# Computed mean nearest-neighbour distance, formation energy and band gap for a set of crystals that contain zinc

The following table collects mean nearest-neighbour distance, formation energy and band gap for 8 crystals that contain zinc. These are calculated values, obtained with PBEsol using Quantum ESPRESSO. The column with the mean atomic mass is not calculated. Its values follow from the formula of each crystal.

| crystal | mean nearest-neighbour distance (Å) | mean atomic mass (u) | formation energy (eV/atom) | band gap (eV) |
|---|---|---|---|---|
| ZnPbSe2 (R3m) | 2.5596 | 107.63 | -0.419 | 0.50 |
| ZnAl4Cu (I422) | 2.5515 | 39.48 | -0.069 | 0.00 |
| LaZnNi2 (P6_3/mmc) | 2.6005 | 80.42 | -0.331 | 0.00 |
| ZnBeSe2 (I-42d) | 2.2807 | 58.08 | -0.725 | 2.52 |
| ZnCu2Pd (Heusler) | 2.5428 | 74.72 | -0.172 | 0.00 |
| Cs2ZnSnI6 (P4/m) | 3.0800 | 121.13 | -1.093 | 0.48 |
| ZnCdHg2Te4 (Pmm2) | 2.7275 | 136.17 | -0.241 | 0.00 |
| MgZnO2 (Pmmn) | 2.1061 | 30.42 | -2.078 | 2.37 |

Among the crystals in the table, Cs2ZnSnI6 has the largest mean nearest-neighbour distance (3.0800 Å), and MgZnO2 has the smallest mean nearest-neighbour distance (2.1061 Å). If we compare the mean atomic mass with the mean nearest-neighbour distance, we see a general tendency for a higher mean atomic mass to come with a larger mean nearest-neighbour distance. An exception is ZnPbSe2. Its mean atomic mass (107.63 u) is higher than that of LaZnNi2 (80.42 u), while its mean nearest-neighbour distance (2.5596 Å) is smaller than that of LaZnNi2 (2.6005 Å).